Using tblite at the GFN1-xTB level, we obtain the shear modulus and elastic constant C13 for 16 crystals that contain tantalum. The table below summarizes them.

| crystal | structure | shear modulus (GPa) | C13 (GPa) |
|---|---|---|---|
| TaMo3S8 | P-6m2 | 24 | 12.7 |
| TaWMo2S8 | P3m1 | 26 | 13.1 |
| TaWMo2S8 | P-6m2 | 26 | 13.2 |
| TaW2MoS8 | P3m1 | 27 | 13.5 |
| TaW2MoS8 | P-6m2 | 29 | 13.8 |
| TaW3S8 | P-6m2 | 30 | 14.3 |
| TaSi3Ge3C | P3m1 | 36 | 49.1 |
| TaSi4Ge5 | I-4m2 | 16 | 69.1 |
| TaSi3Ge4 | P-4m2 | 11 | 75.1 |
| TaNb6 | I4/mmm | 42 | 86.6 |
| TaSi5C6 | P3m1 | 102 | 88.7 |
| TaSi4C5 | R3m | 97 | 88.8 |
| TaSi3Ge2C2 | P3m1 | 27 | 100.8 |
| TaSi5C6 | P31m | 81 | 112.8 |
| TaRu11 | R32 | 151 | 117.2 |
| TaW6 | I4/mmm | 147 | 225.0 |

For the elastic constant C13, TaW6 marks the upper end of the table at 225.0 GPa, and TaMo3S8 marks the lower end at 12.7 GPa. A higher elastic constant C13 tends to go with a higher shear modulus in this table. Compare TaSi3Ge4 with TaW2MoS8 (P3m1). The elastic constant C13 of TaSi3Ge4 is higher (75.1 GPa against 13.5 GPa), while its shear modulus is lower (11 GPa against 27 GPa). For the 6 crystals that contain sulfur, the elastic constant C13 averages 13.4 GPa. The remaining crystals average 101.3 GPa.